### Gold-doped crystals that contain platinum: density of states near the Fermi level, change in volume per atom, substitution energy and distance to the site's neighbours

The table lists density of states near the Fermi level, change in volume per atom, substitution energy and distance to the site's neighbours for 12 gold-doped crystals that contain platinum. All values were calculated with PBE in VASP.

| crystal | crystal structure | defect | DOS within 0.4 eV of the Fermi level (states/eV per atom) | change in volume (%) | substitution energy (eV) | mean distance to neighbours (Å) |
|---|---|---|---|---|---|---|
| Pt2MoSi3 | Pmc2_1 | Au-doped, cell of 24 atoms | 0.242 | 0.648 | 1.608 | 2.544 |
| NiPt4Si5 | P3m1 | Au-doped, cell of 30 atoms | 0.346 | 0.763 | 1.226 | 2.645 |
| Co2PdPtSi2 | P-4m2 | Au-doped, cell of 24 atoms | 0.470 | 0.774 | 0.872 | 2.671 |
| Cu3Pt | Cu3Au type | Au-doped, cell of 32 atoms | 0.407 | 1.559 | 0.275 | 2.704 |
| PdPtSi2 | Pmn2_1 | Au-doped, cell of 32 atoms | 0.295 | 0.980 | 1.601 | 2.744 |
| PdPt3Si2 | C222 | Au-doped, cell of 24 atoms | 0.307 | 1.049 | 1.262 | 2.756 |
| PtIr3 | Cmmm | Au-doped, cell of 32 atoms | 1.237 | 0.407 | 1.045 | 2.783 |
| LiMg2Pt | R-3m | Au-doped, +2% biaxial strain in the (111) plane, cell of 32 atoms | 0.348 | 0.119 | -0.348 | 2.797 |
| Pt | fcc | Au-doped, cell of 27 atoms | 1.460 | 0.487 | 0.293 | 2.820 |
| SrPt2 | cubic Laves | Au-doped, cell of 24 atoms | 0.572 | 0.834 | 0.410 | 2.824 |
| MnPt3 | Cu3Au type | Au-doped, cell of 32 atoms | 0.878 | 0.769 | 1.730 | 2.829 |
| PtSb | NiAs type | Au-doped, cell of 32 atoms | 0.490 | 0.782 | 0.788 | 2.856 |

The density of states near the Fermi level of Au-doped Pt is 1.460 states/eV per atom, the highest here. The density of states near the Fermi level of Au-doped Pt2MoSi3 is 0.242 states/eV per atom, the lowest here. Distance to the site's neighbours and density of states near the Fermi level tend to rise together. Where the distance to the site's neighbours is larger, the density of states near the Fermi level is mostly higher.

Au-doped PdPt3Si2 goes against this: its distance to the site's neighbours is larger than that of Au-doped Co2PdPtSi2 (2.756 Å against 2.671 Å), yet its density of states near the Fermi level is lower (0.307 states/eV per atom against 0.470 states/eV per atom). Compare Au-doped Pt with Au-doped SrPt2. Distance to the site's neighbours: 2.820 Å and 2.824 Å, nearly the same. Density of states near the Fermi level: 1.460 states/eV per atom and 0.572 states/eV per atom, clearly different.

The defects are neutral. Their energies are for atoms exchanged with the pure elements.